Computed values of the volume per atom and density are given for 13 crystals that contain tungsten. We used EAM within LAMMPS. The mean atomic mass follows from the composition. It is not an output of the calculations.

```json
[
  {"crystal": "TaW3 (P4/mmm)", "mean atomic mass (u)": 183.12, "volume per atom (Å³)": 16.27, "density (g/cm³)": 18.69},
  {"crystal": "TaW (CsCl type)", "mean atomic mass (u)": 182.39, "volume per atom (Å³)": 16.77, "density (g/cm³)": 18.06},
  {"crystal": "TaW (P4/mmm)", "mean atomic mass (u)": 182.39, "volume per atom (Å³)": 16.78, "density (g/cm³)": 18.05},
  {"crystal": "TiTaW6 (Pmmm)", "mean atomic mass (u)": 166.48, "volume per atom (Å³)": 16.23, "density (g/cm³)": 17.04},
  {"crystal": "NiPtW2 (Pmmm)", "mean atomic mass (u)": 155.36, "volume per atom (Å³)": 15.19, "density (g/cm³)": 16.98},
  {"crystal": "W3Mo (P2_1/m)", "mean atomic mass (u)": 161.87, "volume per atom (Å³)": 15.87, "density (g/cm³)": 16.93},
  {"crystal": "TaWMo (Cmmm)", "mean atomic mass (u)": 153.58, "volume per atom (Å³)": 16.43, "density (g/cm³)": 15.52},
  {"crystal": "TiW3 (R-3m)", "mean atomic mass (u)": 149.85, "volume per atom (Å³)": 16.26, "density (g/cm³)": 15.31},
  {"crystal": "W4Mo3 (C2/m)", "mean atomic mass (u)": 146.17, "volume per atom (Å³)": 15.87, "density (g/cm³)": 15.29},
  {"crystal": "WMo (R-3m)", "mean atomic mass (u)": 139.90, "volume per atom (Å³)": 15.86, "density (g/cm³)": 14.65},
  {"crystal": "TaW2Mo3 (Pm)", "mean atomic mass (u)": 139.41, "volume per atom (Å³)": 16.06, "density (g/cm³)": 14.42},
  {"crystal": "Fe3W (Cu3Au type)", "mean atomic mass (u)": 87.84, "volume per atom (Å³)": 12.19, "density (g/cm³)": 11.96},
  {"crystal": "Co3Ni3WMo (P-6m2)", "mean atomic mass (u)": 79.08, "volume per atom (Å³)": 11.99, "density (g/cm³)": 10.95}
]
```

The volume per atom reaches its maximum of 16.78 Å³ for TaW (P4/mmm). Its minimum, 11.99 Å³, belongs to Co3Ni3WMo. Crystals with a higher mean atomic mass tend to have a larger volume per atom. The trend is not strict. An exception appears for NiPtW2 and TaW2Mo3. Their mean atomic masses are 155.36 u and 139.41 u, so the mean atomic mass of NiPtW2 is higher. Their volumes per atom are 15.19 Å³ and 16.06 Å³, so the volume per atom of NiPtW2 is smaller.